Below are 6 films with (10-10) faces with their mean nearest-neighbour distance, density of states near the Fermi level, surface energy and work function. We computed them with r2SCAN+D3(BJ)-ATM, using the unnamed plane-wave code.

| crystal | crystal structure | film | mean nearest-neighbour distance (Å) | DOS within 0.2 eV of the Fermi level (states/eV per atom) | surface energy (J/m²) | work function (eV) |
|---|---|---|---|---|---|---|
| Ir3W(10-10) | P6_3/mmc | 9.5 Å | 2.6596 | 0.6 | 3.4 | 5.09 |
| MoN(10-10) | P6_3/mmc | 4.9 Å | 2.0734 | 0.4 | 2.3 | 4.48 |
| NbS(10-10) | NiAs type | 8.5 Å | 2.4335 | 0.6 | 1.2 | 4.20 |
| Al3Pt2(10-10) | P-3m1 | 3.6 Å | 2.4565 | 0.5 | 2.3 | 4.62 |
| Ru2B3(10-10) | P6_3/mmc | 7.5 Å | 1.9935 | 0.4 | 2.9 | 5.03 |
| CuPd3Sn4(10-10) | P-3m1 | 10.7 Å | 2.6685 | 0.4 | 1.2 | 4.36 |

In work function, NbS(10-10) sits at the bottom with 4.20 eV. Ir3W(10-10) sits at the top with 5.09 eV. A higher surface energy tends to go with a larger work function.